# Calculated transverse speed of sound, elastic constant C33 and longitudinal speed of sound of crystals of two elements

The table lists the transverse speed of sound, elastic constant C33 and longitudinal speed of sound of 10 crystals of two elements, which we calculate with PET-MAD-S 1.6 in UPET.

| crystal | transverse speed of sound (km/s) | C33 (GPa) | longitudinal speed of sound (km/s) |
|---|---|---|---|
| Th3Al2 (P4/mbm) | 1.5 | 52.3 | 3.06 |
| Sn3P4 (P6_3/m) | 2.2 | 86.0 | 4.33 |
| TiMo2 (I4/mmm) | 3.0 | 250.0 | 5.59 |
| BaBi2 (P6/mmm) | 1.1 | 33.9 | 2.29 |
| WN (wurtzite) | 2.4 | 609.8 | 5.17 |
| W2Mo5 (R-3m) | 2.8 | 332.0 | 5.10 |
| NbW3 (P4/mmm) | 2.5 | 342.8 | 4.55 |
| MoPb2 (P6_222) | 1.9 | 192.8 | 3.53 |
| AlAs (wurtzite) | 3.3 | 147.6 | 5.76 |
| HgS (wurtzite) | 1.3 | 86.6 | 3.10 |

BaBi2 gives the lowest elastic constant C33 we find in this table, 33.9 GPa, while WN gives the highest elastic constant C33, 609.8 GPa. Crystals with a higher elastic constant C33 mostly have a higher longitudinal speed of sound as well. NbW3 and AlAs go against this tendency: NbW3 has the higher elastic constant C33 (342.8 GPa against 147.6 GPa), yet its longitudinal speed of sound is lower, 4.55 km/s against 5.76 km/s. Among the crystals that contain tungsten, 3 in all, the mean elastic constant C33 is 428.2 GPa. For the rest it is 121.3 GPa.